I calculated the minimum direct gap, electron affinity, ionisation energy and surface energy of 11 films with (11-20) faces that contain phosphorus with PBEsol in GPAW 26.7.0 and list the results in the table below.

```
crystal          crystal structure    film  minimum direct gap (eV)  electron affinity (eV)  ionisation energy (eV)  surface energy (J/m²)
B2PN(11-20)                   P3m1  10.1 Å                    0.730                    4.19                     4.6                  0.019
B3PN2(11-20)                  P3m1   5.5 Å                    1.038                    4.22                     5.2                  0.106
Mg2PCl(11-20)                P-6m2   6.7 Å                    1.730                    3.34                     4.9                  0.354
Na4HgP2(11-20)                R-3m  12.4 Å                    0.634                    2.91                     3.5                  0.409
In3SbAsP(11-20)               P3m1   4.3 Å                    1.647                    3.67                     5.1                  0.422
Al2PN(11-20)                   R3m  10.3 Å                    0.737                    4.16                     4.9                  0.437
B4PN3(11-20)                  P3m1   6.7 Å                    1.079                    3.87                     4.7                  0.464
AlIn3P4(11-20)                P3m1   8.1 Å                    1.732                    3.78                     5.5                  0.644
GaP(11-20)                wurtzite   7.7 Å                    1.903                    3.79                     5.5                  0.803
AlGaInP3(11-20)               P3m1   7.9 Å                    1.519                    4.12                     5.4                  0.822
Al2AsP(11-20)                  R3m  17.7 Å                    1.359                    4.58                     5.5                  0.888
```

In general, the minimum direct gap is larger where the ionisation energy is higher, although the trend is not strict. An exception is found for Al2AsP(11-20) and Mg2PCl(11-20): the ionisation energy of Al2AsP(11-20) is higher (5.5 eV against 4.9 eV), yet its minimum direct gap is smaller (1.359 eV against 1.730 eV).